I ran 18 crystals that contain tantalum through VASP at the PBE level. The table gives their net spin moment per atom and volume per atom. I didn't calculate the mean atomic mass. It's taken from the formula of each crystal.

```
crystal,net moment per atom (μB),volume per atom (Å³),mean atomic mass (u)
Ba2TaMnO6 (P4/mmm),0.4,13.71,61
TiTa2NbO8 (Pmmm),0.1,11.78,53
TaInCo6 (P6_3/mmc),0.7,12.60,81
TaCrBe4 (P6_3/mmc),0.0,10.22,45
SrCaTaVO6 (Pmmm),0.2,12.54,46
TiTaAg2 (P4/mmm),0.2,17.40,111
Ta4Nb2Ni7 (R-3m),0.0,13.94,102
Ti2TaCo8W (R3m),0.2,12.25,78
Ta3V3Ga5 (P6_3/mmc),0.0,16.21,95
HfTiTa2O8 (Cmmm),0.1,11.95,60
TaVO4 (Cmc2_1),0.3,12.17,49
TaNbCo2 (P4/mmm),0.9,14.60,98
TaFe9W2 (R-3m),0.5,11.94,88
TaNbCo4 (P-3m1),0.3,12.68,85
TiTaFe4 (P3m1),0.0,12.83,75
Ta2V2Ni2B (I-4m2),0.1,13.24,85
Ta4Co7Ge6 (Im-3m),0.3,13.58,92
TaNb2VSe8 (Cmmm),0.1,23.21,87
```

Crystals with a larger volume per atom mostly have a higher mean atomic mass as well. It's a tendency, not a rule. TaFe9W2 and Ba2TaMnO6 are a counterexample. With 13.71 Å³ against 11.94 Å³, Ba2TaMnO6 has the larger volume per atom. But its mean atomic mass is lower: 61 u, against 88 u for TaFe9W2. TaNb2VSe8 and Ta4Nb2Ni7 are another exception. TaNb2VSe8 has the larger volume per atom, 23.21 Å³ against 13.94 Å³. Still, its mean atomic mass is lower, 87 u against 102 u. Compare Ba2TaMnO6 and Ta4Nb2Ni7. Their volumes per atom are close, 13.71 Å³ and 13.94 Å³. Their mean atomic masses, 61 u and 102 u, are clearly apart. TaCrBe4 has the smallest volume per atom here, 10.22 Å³. At the other end is TaNb2VSe8, with 23.21 Å³.